Crystals of three elements, computed maximum zone-centre phonon frequency without LO shift, bulk modulus, volume per atom and elastic constant C44

13 crystals of three elements are listed below with their maximum zone-centre phonon frequency without LO shift, bulk modulus, volume per atom and elastic constant C44. All values were calculated with MACE-MPA-0 in MACE 0.3.16.

```
crystal,"max. phonon at Γ, no LO shift (cm⁻¹)",bulk modulus (GPa),volume per atom (Å³),C44 (GPa)
CeB5C (P4mm),1363,214.50,9.51,80.63
CdGeN2 (R3m),737,115.80,14.10,31.01
HfTiC2 (P4/nmm),648,245.04,11.55,170.78
Li6CdO4 (P4_2/nmc),613,80.92,10.21,34.41
HfPbO3 (cubic perovskite),529,172.37,14.38,73.87
NbV4N5 (R-3m),460,273.14,8.99,129.17
AlGaS3 (R-3),353,88.59,18.26,16.26
MgTi2Ga (I-4m2),311,94.02,17.48,47.63
ZrNiSi2 (P4/mmm),309,162.39,14.29,75.44
CoNiCu2 (R-3m),252,164.86,11.36,59.57
Ga3InSb4 (P3m1),199,46.45,31.30,21.01
NiRuGe4 (R-3m),188,122.28,16.57,26.20
Lu2BiSb (R-3m),135,58.32,29.00,45.76
```

Where the bulk modulus is higher, the volume per atom is usually smaller. One case against the trend: for HfPbO3 the bulk modulus is 172.37 GPa and the volume per atom is 14.38 Å³, for Li6CdO4 the bulk modulus is 80.92 GPa and the volume per atom is 10.21 Å³. The higher bulk modulus here comes with the larger volume per atom. The 3 crystals that contain gallium have a mean volume per atom of 22.35 Å³, the others one of 14.00 Å³.